**Calculated band gap, mean nearest-neighbour distance and ionisation energy for films with (11-20) faces that contain oxygen**

The table lists band gap, mean nearest-neighbour distance and ionisation energy for 14 films with (11-20) faces that contain oxygen. All values were calculated with PBE in the unnamed plane-wave code.

```
crystal           crystal structure                    film  band gap (eV)  mean nearest-neighbour distance (Å)  ionisation energy (eV)
EuGdO2(11-20)                   R3m                   7.7 Å          0.220                                2.218                   2.558
La2ScFeO6(11-20)              P-6m2                   7.6 Å          0.261                                2.021                   3.203
BaSr2CaO4(11-20)                  –  8 Å, Ca at the surface          1.924                                2.356                   3.398
NaLaSeO(11-20)                  R3m                  16.0 Å          1.698                                2.473                   3.954
LaErO3(11-20)                  P3m1                   3.8 Å          0.892                                2.171                   4.040
SrCeO3(11-20)                  P3m1                   5.8 Å          1.893                                2.223                   4.228
In2CO(11-20)                    R3m                   3.7 Å          0.446                                2.114                   5.030
HgSnCO(11-20)                   R3m                  10.9 Å          0.401                                2.056                   5.323
ZnAlInO4(11-20)                 R3m                   4.9 Å          1.248                                1.904                   5.709
MgBe3O4(11-20)                 P3m1                   7.2 Å          3.925                                1.641                   5.985
ZnHgO2(11-20)                  P3m1                   3.4 Å          1.897                                1.894                   6.047
ScAlO3(11-20)                   R3c                   5.1 Å          3.849                                1.875                   6.417
ScInO3(11-20)                   R3c                  10.9 Å          1.990                                2.063                   6.561
LiNbO3(11-20)                   R3c                   5.2 Å          3.344                                1.879                   6.743
```

Mean nearest-neighbour distance and ionisation energy tend to move in opposite directions. A larger mean nearest-neighbour distance usually comes with a lower ionisation energy. SrCeO3(11-20) and La2ScFeO6(11-20) go against this. SrCeO3(11-20) has the larger mean nearest-neighbour distance (2.223 Å against 2.021 Å), yet its ionisation energy is higher: 4.228 eV against 3.203 eV. The same break shows for NaLaSeO(11-20) against EuGdO2(11-20). With the larger mean nearest-neighbour distance, 2.473 Å against 2.218 Å, NaLaSeO(11-20) still has an ionisation energy that is higher, 3.954 eV against 2.558 eV. Of all entries, NaLaSeO(11-20) shows the largest mean nearest-neighbour distance (2.473 Å) and MgBe3O4(11-20) the smallest (1.641 Å).